The following table contains calculated values of the volume per atom, density of states near the Fermi level and density for 9 crystals of four elements. The calculations were performed in SIESTA with LDA. It should be kept in mind that the mean atomic mass follows from the composition and was not calculated.

| crystal | structure | volume per atom (Å³) | mean atomic mass (u) | DOS within 0.2 eV of the Fermi level (states/eV per atom) | density (g/cm³) |
|---|---|---|---|---|---|
| MgCrPBr | Pmm2 | 23.586 | 46.79 | 0.37 | 3.29 |
| BaCd2SbP | P3m1 | 26.841 | 102.98 | 0.03 | 6.37 |
| Li4NiPdAs4 | C2/m | 16.560 | 49.26 | 0.20 | 4.94 |
| Al3NiCuRh | Amm2 | 12.310 | 51.02 | 0.32 | 6.88 |
| Ti4VCN4 | R3m | 9.089 | 31.04 | 0.44 | 5.67 |
| NiPdPt2Si4 | Pm | 13.868 | 83.45 | 0.28 | 9.99 |
| V3InCu3Pd | P4mm | 13.207 | 70.59 | 0.76 | 8.87 |
| Co2PtRuSi4 | Pm | 12.467 | 65.79 | 0.40 | 8.76 |
| AlBSbAs | P3m1 | 20.434 | 58.62 | 0.20 | 4.76 |

The data indicate that density of states near the Fermi level and volume per atom tend to move in opposite directions. A higher density of states near the Fermi level is mostly accompanied by a smaller volume per atom. One exception is MgCrPBr, compared with Li4NiPdAs4. Although the density of states near the Fermi level of MgCrPBr is higher (0.37 states/eV per atom against 0.20 states/eV per atom), its volume per atom (23.586 Å³) is larger than that of Li4NiPdAs4 (16.560 Å³). Another case of this kind is found in V3InCu3Pd and Al3NiCuRh. The density of states near the Fermi level of V3InCu3Pd, 0.76 states/eV per atom, is higher than that of Al3NiCuRh, 0.32 states/eV per atom. Nevertheless, the volume per atom of V3InCu3Pd (13.207 Å³) is larger than that of Al3NiCuRh (12.310 Å³). Of the crystals in the table, BaCd2SbP has the largest volume per atom, at 26.841 Å³, and Ti4VCN4 has the smallest, at 9.089 Å³. Calculations of this kind do not establish whether all of these crystals can be made, and some of them exist only on paper.